The mean nearest-neighbour distance and work function of films that contain germanium

What follows is a table of 16 films that contain germanium, each given with its mean nearest-neighbour distance and work function. None of these figures was measured: they come from calculations with PBE, carried out in GPAW 26.7.0.

```
crystal          crystal structure                              film  mean nearest-neighbour distance (Å)  work function (eV)
Ba2Ge(010)                    Pnma                             8.2 Å                               3.2409               2.224
NaAlGe(100)                 P4/nmm                             6.3 Å                               2.7640               3.672
GeSn(100)                     Fmmm                            11.0 Å                               2.7479               4.175
MgMnGe(100)                 P4/nmm                             9.7 Å                               2.5657               4.220
Si2Ge3Pb(100)                I-4m2                             6.2 Å                               2.5578               4.344
Mg2GeSe3(11-20)              P-3m1                             5.9 Å                               2.6943               4.382
WMoSi2Ge2(010)                Amm2                             4.6 Å                               2.5496               4.440
CoAuGe2(100)                Pmn2_1                             7.3 Å                               2.3877               4.502
Co2SiGe(100)                  P2_1                            18.1 Å                               2.3423               4.511
GeC(11-20)                    R-3m                             8.1 Å                               1.7323               4.534
SiGe2C3(010)                    Cm                             8.0 Å                               1.7306               4.575
PdRuGe2(010)                Pmn2_1                            17.4 Å                               2.5005               4.689
CoNiSiGe(010)               Pmn2_1                             5.3 Å                               2.3487               4.706
PtGe(100)                     Pnma                             8.7 Å                               2.5025               4.788
Si2GeC(010)                     Cm                             5.2 Å                               2.0072               5.046
GeSnCl(10-10)                    –  8 Å, H-capped, Cl at the surface                               2.3765               5.891
```

The spread in mean nearest-neighbour distance is bounded by SiGe2C3(010), at 1.7306 Å, and Ba2Ge(010), at 3.2409 Å. A larger work function usually goes along with a smaller mean nearest-neighbour distance, although the pattern is not strict.

The trend fails for PtGe(100) against Co2SiGe(100): PtGe(100) leads in work function (4.788 eV against 4.511 eV), but its mean nearest-neighbour distance is larger (2.5025 Å against 2.3423 Å). Co2SiGe(100) and GeC(11-20) have nearly the same work function, 4.511 eV and 4.534 eV, but clearly different mean nearest-neighbour distances: 2.3423 Å and 1.7323 Å.